Table of distance to the site's neighbours, maximum gap near the Fermi level and change in volume per atom for point defects in crystals that contain aluminium

The table lists distance to the site's neighbours, maximum gap near the Fermi level and change in volume per atom for 6 point defects in crystals that contain aluminium, calculated with PBE in GPAW 26.7.0.

| crystal | crystal structure | defect | mean distance to neighbours (Å) | max. gap near the Fermi level (eV) | change in volume (%) |
|---|---|---|---|---|---|
| Al8As5P3 | Cm | C-doped, cell of 32 atoms | 2.03 | 1.2 | -4.11 |
| Al4C3 | R-3m | Sn-doped, cell of 28 atoms | 2.07 | 1.1 | 2.89 |
| GaAlAs2 | Cm | 5.56% Si | 2.42 | 0.9 | -0.18 |
| AlP | Imm2 | S-doped, +0.8% biaxial strain in the (110) plane, cell of 32 atoms | 2.47 | 1.4 | -0.45 |
| GaAlP2 | Pmn2_1 | 12.5% Cd, +1.5% biaxial strain in the (001) plane | 2.53 | 1.6 | 0.78 |
| AlInAs2 | P-4m2 | 12.5% Si | 2.53 | 0.3 | -0.14 |

The maximum gap near the Fermi level is largest for GaAlP2 with 12.5% Cd at 1.6 eV and smallest for AlInAs2 with 12.5% Si at 0.3 eV. No clear relation between maximum gap near the Fermi level and change in volume per atom appears in this table. Mean maximum gap near the Fermi level: 1.4 eV for the 3 entries that contain phosphorus, 0.8 eV for the rest.